# The densities of states near the Fermi level of crystals that contain indium

FLEUR MaX-R8.1 was used with PBE to calculate the densities of states near the Fermi level of 10 crystals that contain indium. The table gives the results. The mean atomic mass is not a calculated result. It follows from the formula.

| crystal | structure | DOS within 0.2 eV of the Fermi level (states/eV per atom) | mean atomic mass (u) |
|---|---|---|---|
| TiInO3 | cubic perovskite | 0.27 | 42.1 |
| Al3In3Ni4 | P2/m | 0.32 | 66.0 |
| LiIn2 | CdI2 type | 0.31 | 78.9 |
| Zr2InNi2 | P4/mbm | 0.66 | 82.9 |
| InCuPd | P3m1 | 0.38 | 94.9 |
| InCd2Ag4Pd | R-3m | 0.29 | 109.7 |
| Sm3InN | Pm-3m | 4.02 | 116.0 |
| Lu2InNi2 | P4/mbm | 0.63 | 116.4 |
| GaInBi2 | P3m1 | 0.10 | 150.6 |
| InPb3 | Fm-3m | 0.63 | 184.1 |

The density of states near the Fermi level and the mean atomic mass are not clearly related here. The density of states near the Fermi level is highest for Sm3InN and lowest for GaInBi2. The values are 4.02 states/eV per atom and 0.10 states/eV per atom.